## Minimum direct gap and mean nearest-neighbour distance computed for sheets that contain sulfur

The data set contains 15 sheets that contain sulfur. For each, the minimum direct gap and mean nearest-neighbour distance were calculated with PBE+D3(BJ), using VASP 6.6.1.

<table>
<tr><th>crystal</th><th>form</th><th>minimum direct gap (eV)</th><th>mean nearest-neighbour distance (Å)</th></tr>
<tr><td>ZrTiSeS5</td><td>2 layers</td><td>0.3</td><td>2.3385</td></tr>
<tr><td>GeSn3Se4S4</td><td>2 layers</td><td>0.4</td><td>2.5638</td></tr>
<tr><td>PtSeS</td><td>parallel, Se over S</td><td>1.0</td><td>2.4416</td></tr>
<tr><td>PtSiTeSe2S</td><td>single layer</td><td>1.1</td><td>2.4330</td></tr>
<tr><td>In4TeSe2S</td><td>2 layers</td><td>1.1</td><td>2.6427</td></tr>
<tr><td>HfPtS4</td><td>single layer</td><td>1.1</td><td>2.4428</td></tr>
<tr><td>MoSeS</td><td>parallel, S over Mo</td><td>1.1</td><td>2.4460</td></tr>
<tr><td>WS3</td><td>single layer</td><td>1.1</td><td>2.2093</td></tr>
<tr><td>WSeS</td><td>turned 180°, Se over S</td><td>1.2</td><td>2.4544</td></tr>
<tr><td>ZrSeS</td><td>turned 180°, Se over Zr</td><td>1.2</td><td>2.6015</td></tr>
<tr><td>SiSeS</td><td>parallel, Se over Se</td><td>1.2</td><td>2.3724</td></tr>
<tr><td>PtTeS</td><td>single layer</td><td>1.3</td><td>2.5295</td></tr>
<tr><td>Pt2Sn2SeS7</td><td>2 layers</td><td>1.4</td><td>2.4578</td></tr>
<tr><td>Hf3TeS5</td><td>single layer</td><td>1.4</td><td>2.5622</td></tr>
<tr><td>Ga2SeS</td><td>parallel, S over a hollow</td><td>1.8</td><td>2.4099</td></tr>
</table>

These data do not suggest a clear dependence of the minimum direct gap on the mean nearest-neighbour distance. The mean nearest-neighbour distance ranges from 2.2093 Å for WS3 to 2.6427 Å for In4TeSe2S. A similar mean nearest-neighbour distance does not imply a similar minimum direct gap: GeSn3Se4S4 (2.5638 Å, 0.4 eV) and Hf3TeS5 (2.5622 Å, 1.4 eV) are an example.